### Density of states near the Fermi level and maximum atomic spin moment for a set of crystals that contain selenium

In the table below are the density of states near the Fermi level and maximum atomic spin moment of 6 crystals that contain selenium. These values were not taken from elsewhere but calculated by us with MS2 in GPAW 26.7.0. All calculations start from structures that had previously been relaxed with PBE+D3(BJ). No calculation stands behind the mean atomic mass, which we obtained from the formula of each crystal.

```
crystal    structure  mean atomic mass (u)  DOS within 0.2 eV of the Fermi level (states/eV per atom)  max. spin moment of an atom (μB)
VSe2       CdI2 type                    70                                                       0.42                              1.08
VSn2Se4S2       C2/m                    74                                                       0.41                              1.42
ReWSe4         P-6m2                   114                                                       0.57                              0.10
Re2TeSe2S       P3m1                   115                                                       0.70                              0.40
ReWTe2Se2      P-6m2                   131                                                       0.45                              0.00
ReTeSe         P-6m2                   131                                                       0.87                              0.35
```

The highest density of states near the Fermi level in the table belongs to ReTeSe (0.87 states/eV per atom), and the lowest to VSn2Se4S2 (0.41 states/eV per atom). The table suggests that a higher mean atomic mass goes, more often than not, with a higher density of states near the Fermi level. Against this trend, ReWTe2Se2 combines a higher mean atomic mass than Re2TeSe2S (131 u versus 115 u) with a density of states near the Fermi level that is lower (0.45 states/eV per atom versus 0.70 states/eV per atom). The 3 crystals that contain tellurium have a mean density of states near the Fermi level of 0.67 states/eV per atom, against 0.47 states/eV per atom for the remaining ones.